**Table of maximum zone-centre phonon frequency without LO shift and volume per atom for crystals of space group P3m1**

The table lists the maximum zone-centre phonon frequency without LO shift and volume per atom of 8 crystals of space group P3m1. All values were calculated with PBEsol in VASP 6.6.1.

```
crystal,"max. phonon at Γ, no LO shift (cm⁻¹)",volume per atom (Å³)
InAgAu2,167.40,18.156
GaAl3N4,806.42,10.690
Hg2PbTe2S,164.86,34.166
AlGaInAs3,358.61,24.580
ZrNbN,524.94,14.559
B3AsP2,792.64,12.232
Sn2PbC3,630.55,16.684
Ag2ICl,187.27,29.412
```

In most pairs of crystals, the one with the larger volume per atom has the lower maximum zone-centre phonon frequency without LO shift. AlGaInAs3 and InAgAu2 go against this tendency. AlGaInAs3 has the larger volume per atom, 24.580 Å³ against 18.156 Å³. Yet its maximum zone-centre phonon frequency without LO shift is higher, 358.61 cm⁻¹ against 167.40 cm⁻¹. The largest volume per atom in the table belongs to Hg2PbTe2S, with 34.166 Å³. The smallest belongs to GaAl3N4, with 10.690 Å³.